Using SIESTA 5.4.2 with WC, the density and Debye temperature were calculated for 9 crystals that contain tantalum, and the results are gathered in the table.

```
crystal,structure,density (g/cm³),elastic Debye temperature (K)
TaNb,CsCl type,12.825,254.1
TaFeSb,half-Heusler,11.521,374.8
TaFe3,Fm-3m,11.600,393.7
BaTaO3,cubic perovskite,8.975,474.0
Ta2Al3Co,R-3m,9.575,477.3
K2TaBiO6,Fm-3m,6.785,519.2
TaNbP2O10,P4mm,4.945,547.7
TaNbAl2O8,Cm,5.318,561.9
ZrTaC2,P4/mmm,10.413,650.4
```

The Debye temperature spans from 254.1 K for TaNb up to 650.4 K for ZrTaC2. The Debye temperature and the density tend to run counter to each other, with a higher Debye temperature generally accompanied by a lower density. Not every crystal follows this pattern. Compare ZrTaC2 and K2TaBiO6, whose Debye temperature values are 650.4 K and 519.2 K, respectively. Although the Debye temperature of ZrTaC2 is higher, its density (10.413 g/cm³) is higher than that of K2TaBiO6 (6.785 g/cm³).